## Results for crystals that contain gallium: Fermi velocity and formation energy

Values of Fermi velocity and formation energy were calculated for 12 crystals that contain gallium using r2SCAN+SOC in the unnamed code and are tabulated here.

| crystal | structure | mean Fermi velocity (×10⁵ m/s) | formation energy (eV/atom) |
|---|---|---|---|
| AlGaC | half-Heusler | 10.54 | 1.03 |
| GaSn | wurtzite | 8.06 | 0.17 |
| ZnGaCuIr | I-4m2 | 7.10 | -0.25 |
| ScGa2Ru | Heusler | 5.68 | -0.57 |
| Ta2GaC | R3m | 5.23 | -0.61 |
| LaGa2 | P6/mmm | 5.17 | -0.82 |
| Nb2GaC | R3m | 4.94 | -0.63 |
| TiGa2 | I4/mmm | 4.86 | -0.22 |
| GaMo2C | R3m | 4.75 | -0.15 |
| Ga2CuIr | P4/mmm | 4.66 | -0.19 |
| V2GaC | R3m | 3.25 | -0.60 |
| Ta2GaMo | Heusler | 2.54 | -0.05 |

Sorting by formation energy does not produce any recognizable order in the Fermi velocity. Replacing one element by the next heavier one in its group raises the Fermi velocity at every step: V2GaC 3.25 ×10⁵ m/s, Nb2GaC 4.94 ×10⁵ m/s, Ta2GaC 5.23 ×10⁵ m/s. AlGaC shows the highest Fermi velocity in the table (10.54 ×10⁵ m/s). The lowest Fermi velocity belongs to Ta2GaMo (2.54 ×10⁵ m/s).